## Mean nearest-neighbour distance and formation energy of crystals that contain chlorine

The mean nearest-neighbour distance and formation energy of 14 crystals that contain chlorine are tabulated below. I obtained them from calculations with PET-MAD-S 1.6, carried out in UPET. Unlike the calculated columns, the mean atomic mass needs nothing beyond the formula.

| crystal | structure | mean atomic mass (u) | mean nearest-neighbour distance (Å) | formation energy (eV/atom) |
|---|---|---|---|---|
| Na4BN2Cl | P4/mmm | 20.78 | 2.07 | -0.863 |
| ZnSiCl6 | P-3 | 38.27 | 2.25 | -1.167 |
| PdPtCl8 | Imm2 | 58.51 | 2.30 | -0.464 |
| Na3ScCl4F2 | I4/mmm | 29.37 | 2.34 | -2.539 |
| Na2PbClF6 | Fm-3m | 40.26 | 2.39 | -1.841 |
| LiBiCl6 | R-3 | 53.58 | 2.52 | -0.993 |
| Na2ClF | P4/mmm | 25.11 | 2.60 | -2.396 |
| Na3BiSbCl9 | P3m1 | 51.34 | 2.63 | -1.420 |
| Cs2AgPCl6 | Fm-3m | 61.74 | 2.71 | -1.350 |
| BaNa4S2Cl2 | P4/mmm | 40.48 | 2.78 | -1.729 |
| NaAgCl2 | Pmmn | 50.44 | 2.79 | -1.376 |
| Cs2TeICl5 | I4mm | 77.51 | 2.88 | -1.466 |
| Cs2GeSnCl6 | P4/mmm | 66.99 | 2.89 | -1.578 |
| Ba5Br8Cl2 | P4/n | 93.12 | 3.23 | -2.746 |

I find the largest mean nearest-neighbour distance for Ba5Br8Cl2, 3.23 Å, and the smallest mean nearest-neighbour distance for Na4BN2Cl, 2.07 Å. In general, a larger mean nearest-neighbour distance goes with a higher mean atomic mass in this set, with some exceptions.

One exception is Na2ClF: its mean nearest-neighbour distance is larger than that of PdPtCl8 (2.60 Å against 2.30 Å), yet its mean atomic mass is lower (25.11 u against 58.51 u). PdPtCl8 and Na3ScCl4F2 have nearly the same mean nearest-neighbour distance (2.30 Å and 2.34 Å) but clearly different mean atomic masses (58.51 u and 29.37 u).